The maximum atomic spin moment and formation energy shown for the following 11 crystals of four elements were obtained by calculation, with PBE+U as the method and VASP as the code.

| crystal | max. spin moment of an atom (μB) | formation energy (eV/atom) |
|---|---|---|
| EuCdNi2Cu3 (Pnma) | 6.69 | -0.102 |
| LiMnSbO4 (P4_322) | 4.58 | -2.102 |
| Na2MnCoO3 (P2_12_12_1) | 4.49 | -1.610 |
| Li3MnCr2O6 (P-1) | 3.84 | -2.325 |
| Ba3MnRuO7 (I4mm) | 3.73 | -2.474 |
| NaCoRhF6 (P4_2nm) | 2.79 | -2.311 |
| Sr4Ni6WO16 (Fmm2) | 2.04 | -1.766 |
| Rb2NaV3F12 (R-3m) | 1.90 | -3.221 |
| Cs4Ni3HgF12 (Cmmm) | 1.85 | -2.485 |
| Sr3V2NiO9 (P-3m1) | 1.78 | -2.699 |
| Na6NiB4O10 (P-1) | 1.76 | -2.351 |

On the whole, the maximum atomic spin moment and the formation energy rise together: a larger maximum atomic spin moment mostly goes with a higher formation energy. For Li3MnCr2O6 and Sr4Ni6WO16, the relation is reversed. The maximum atomic spin moment of Li3MnCr2O6 is larger (3.84 μB against 2.04 μB), but its formation energy is lower (-2.325 eV/atom against -1.766 eV/atom). Rb2NaV3F12 and Na6NiB4O10 also run against the tendency: Rb2NaV3F12 has the larger maximum atomic spin moment (1.90 μB against 1.76 μB), yet its formation energy is lower (-3.221 eV/atom against -2.351 eV/atom). Of the crystals listed, 3 contain fluorine. Their mean formation energy is -2.672 eV/atom, compared with -1.929 eV/atom for the others.